## Lattice parameter c and volume per atom of crystals of space group R3 that contain selenium

The table holds calculated lattice parameter c and volume per atom of 7 crystals of space group R3 that contain selenium. Method: vdW-DF-cx. Program: SIESTA 5.4.2. Unlike the other values, the mean atomic mass is fixed by the formula.

```
crystal       c (Å)  volume per atom (Å³)  mean atomic mass (u)
GaAsP2Se6   19.5588                  25.0                 68.04
GaIn3Se6    18.4682                  25.3                 88.80
Mg2HfGeSe6  18.2546                  23.9                 77.36
Sc2GaInSe6  18.1801                  24.1                 74.83
Mg2GeSnSe6  18.1529                  24.3                 71.38
Mg2TiGeSe6  18.1075                  23.0                 64.29
Mg2SiGeSe6  18.0680                  22.5                 62.32
```

The lattice parameter c is largest for GaAsP2Se6 (19.5588 Å) and smallest for Mg2SiGeSe6 (18.0680 Å). Crystals with a larger volume per atom mostly have a larger lattice parameter c as well. Mg2GeSnSe6 and Mg2HfGeSe6 break the trend. The volume per atom is larger for Mg2GeSnSe6 (24.3 Å³) than for Mg2HfGeSe6 (23.9 Å³). The lattice parameter c is smaller for Mg2GeSnSe6 (18.1529 Å) than for Mg2HfGeSe6 (18.2546 Å).